I calculated the elastic constant C33 and elastic constant C11 of 11 crystals that contain aluminium with PBEsol, using the unnamed code, and put the results in the table below.

<table>
<tr><th>crystal</th><th>C33 (GPa)</th><th>C11 (GPa)</th></tr>
<tr><td>Al3S2 (R32)</td><td>89</td><td>55.4</td></tr>
<tr><td>AlGaIn2Sb4 (R3m)</td><td>89</td><td>81.2</td></tr>
<tr><td>Al2CuAgS4 (I-42m)</td><td>105</td><td>107.6</td></tr>
<tr><td>Al6SbP5 (P3m1)</td><td>160</td><td>138.6</td></tr>
<tr><td>Al5Cu (I4/mcm)</td><td>162</td><td>139.3</td></tr>
<tr><td>AlCu2Ag (P-3m1)</td><td>240</td><td>180.5</td></tr>
<tr><td>LaAl2N3 (P-3m1)</td><td>460</td><td>241.5</td></tr>
<tr><td>TiAl2Co (P4/mmm)</td><td>194</td><td>255.3</td></tr>
<tr><td>Y3AlO6 (R3)</td><td>179</td><td>295.1</td></tr>
<tr><td>Al5GaN6 (P31m)</td><td>366</td><td>371.9</td></tr>
<tr><td>TiTaAl2Ru4 (R-3m)</td><td>395</td><td>393.4</td></tr>
</table>

As a rough trend, the entries with a higher elastic constant C33 also have a higher elastic constant C11. It doesn't hold for every pair. For AlCu2Ag I get an elastic constant C33 of 240 GPa and an elastic constant C11 of 180.5 GPa, for Y3AlO6 an elastic constant C33 of 179 GPa and an elastic constant C11 of 295.1 GPa, so AlCu2Ag has the higher elastic constant C33 but its elastic constant C11 is lower.

Another exception is LaAl2N3: its elastic constant C33 is higher than that of Al5GaN6 (460 GPa against 366 GPa), yet its elastic constant C11 is lower (241.5 GPa against 371.9 GPa). TiTaAl2Ru4 has the highest elastic constant C11 in the table at 393.4 GPa, and Al3S2 has the lowest elastic constant C11 at 55.4 GPa.